Take 14 crystals that contain oxygen. Their maximum zone-centre phonon frequency without LO shift, elastic constant C13 and mean nearest-neighbour distance were worked out with PET-OMat-S in UPET, and that is what the table shows. We didn't calculate the mean atomic mass. You can read it off the chemical formula.

```
crystal,structure,mean atomic mass (u),"max. phonon at Γ, no LO shift (cm⁻¹)",C13 (GPa),mean nearest-neighbour distance (Å)
CoPO4,P3_121,25.7,1068.1,18,1.5980
VPO4,I-4,24.3,992.2,9,1.6108
KCoO4,I4_1/a,27.0,854.7,13,1.8266
VCu4O4,I-4,41.0,695.7,102,1.9137
MnGa2GeO6,P-6m2,36.3,658.4,56,1.9301
Ti2FeRuO6,R3,34.9,631.9,102,1.9518
RuO2,rutile,44.4,668.0,189,1.9552
CdNi2O4,I4_1/a,42.0,630.2,115,1.9712
TiTaO4,P-42_1m,48.8,727.3,142,1.9991
TiIrO3,R3c,57.6,534.3,215,2.0097
MgZn3Cd2O6,P3m1,45.1,576.2,83,2.0256
Ca2MgNiO6,P4/mmm,25.9,714.6,54,2.0480
ZnSnO3,R-3,46.4,583.3,83,2.0591
Ba2MnCrO6,P-3m1,47.8,639.7,20,2.1263
```

Looking across the table, a higher mean atomic mass tends to come with a lower maximum zone-centre phonon frequency without LO shift. Compare TiTaO4 with Ti2FeRuO6. The mean atomic mass is higher for TiTaO4 (48.8 u against 34.9 u), but the maximum zone-centre phonon frequency without LO shift of TiTaO4 is higher (727.3 cm⁻¹ against 631.9 cm⁻¹). The mean atomic mass of CoPO4 is 25.7 u and that of Ca2MgNiO6 is 25.9 u, about the same. Their maximum zone-centre phonon frequencies without LO shift, though, come out quite different: 1068.1 cm⁻¹ and 714.6 cm⁻¹.